The table below lists the volume per atom and maximum zone-centre phonon frequency without LO shift of 8 crystals of space group P-6m2 that contain iridium, calculated with PET-OMat-S in UPET.

```
crystal,volume per atom (Å³),"max. phonon at Γ, no LO shift (cm⁻¹)"
RhIr3,14.44,214
NiIr11,14.31,244
NiIr5,14.05,244
Co6NiIr,11.38,264
Co2NiIr,12.09,275
Ir4SiGe,14.36,309
FeNiIr2,12.79,309
TiIr6SiGe5,15.90,421
```

TiIr6SiGe5 has the highest maximum zone-centre phonon frequency without LO shift in the table, 421 cm⁻¹, and RhIr3 the lowest, 214 cm⁻¹. In this table, the maximum zone-centre phonon frequency without LO shift and the volume per atom are not related in any clear way.